We report the calculated defect formation energy and maximum shift of a host atom of 7 lutetium vacancies. All values come from PET-OMat-S runs in UPET.

```
crystal,crystal structure,defect,defect formation energy (eV),max. shift of a host atom (Å)
Lu2TaNbO8,P2,"Lu vacancy (site 2 of 2), cell of 23 atoms",14.261,0.341
Lu4Se3S,Pm-3m,"Lu vacancy (next to 6 Se), cell of 31 atoms",-0.582,0.076
LuNi4Sn,F-43m,"Lu vacancy, cell of 23 atoms",2.490,0.486
LuCu5,I-4m2,"Lu vacancy, −2% biaxial strain in the (001) plane, cell of 23 atoms",1.971,0.091
LuAu,CsCl type,"Lu vacancy, cell of 31 atoms",0.293,0.199
Lu2MnS4,spinel,"Lu vacancy, cell of 27 atoms",7.878,0.197
LuTe2,P4/nmm,"Lu vacancy, cell of 23 atoms",0.030,0.121
```

At the extremes of maximum shift of a host atom lie the Lu vacancy in LuNi4Sn, with 0.486 Å, and the Lu vacancy in Lu4Se3S, with 0.076 Å. Crystals with a larger maximum shift of a host atom tend to have a higher defect formation energy as well.

The trend does not hold for the Lu vacancy in LuNi4Sn and the Lu vacancy in Lu2TaNbO8. Although the maximum shift of a host atom of the Lu vacancy in LuNi4Sn is larger (0.486 Å versus 0.341 Å), its defect formation energy, 2.490 eV, is lower than that of the Lu vacancy in Lu2TaNbO8, 14.261 eV. The Lu vacancy in LuAu (maximum shift of a host atom 0.199 Å, defect formation energy 0.293 eV) and the Lu vacancy in Lu2MnS4 (maximum shift of a host atom 0.197 Å, defect formation energy 7.878 eV) match in maximum shift of a host atom but not in defect formation energy.